The table gives change in volume per atom, substitution energy and distance to the site's neighbours for 10 point defects in crystals that contain magnesium, calculated with PBEsol in VASP.

| crystal | crystal structure | defect | change in volume (%) | substitution energy (eV) | mean distance to neighbours (Å) |
|---|---|---|---|---|---|
| MgSe | rock salt | Sb-doped, cell of 32 atoms | 1.87 | 3.362 | 2.826 |
| MgZnSn2O6 | R3 | Bi-doped, cell of 40 atoms | 1.47 | 2.775 | 2.243 |
| MgSnN2 | P-6m2 | C-doped, cell of 32 atoms | 1.22 | 4.070 | 2.211 |
| SrMg2N2 | P4mm | C-doped, cell of 40 atoms | 0.96 | 3.647 | 2.336 |
| LiMgSb | half-Heusler | Bi-doped, cell of 24 atoms | 0.92 | 0.305 | 2.766 |
| Mg3CdO4 | P-4m2 | Ga-doped, cell of 32 atoms | 0.37 | 1.795 | 1.889 |
| MgS | NiAs type | Ag-doped, cell of 36 atoms | 0.28 | 3.557 | 2.643 |
| MgCd3S4 | P2_1/m | P-doped, cell of 32 atoms | 0.03 | 2.022 | 2.677 |
| MgZnAg6 | P4/mmm | Al-doped, cell of 32 atoms | -0.62 | 0.246 | 2.844 |
| MgSe2O5 | Pbcn | S-doped, cell of 32 atoms | -0.91 | -0.997 | 1.566 |

The lowest substitution energy is that of S-doped MgSe2O5, -0.997 eV. The highest is that of C-doped MgSnN2, 4.070 eV. A higher substitution energy tends to go with a larger change in volume per atom, though not in every case. C-doped MgSnN2 goes against this. Its substitution energy is higher than that of Sb-doped MgSe (4.070 eV against 3.362 eV), yet its change in volume per atom is smaller (1.22 % against 1.87 %). All defects are taken as neutral, with energies referred to the pure elements as the source and sink of atoms.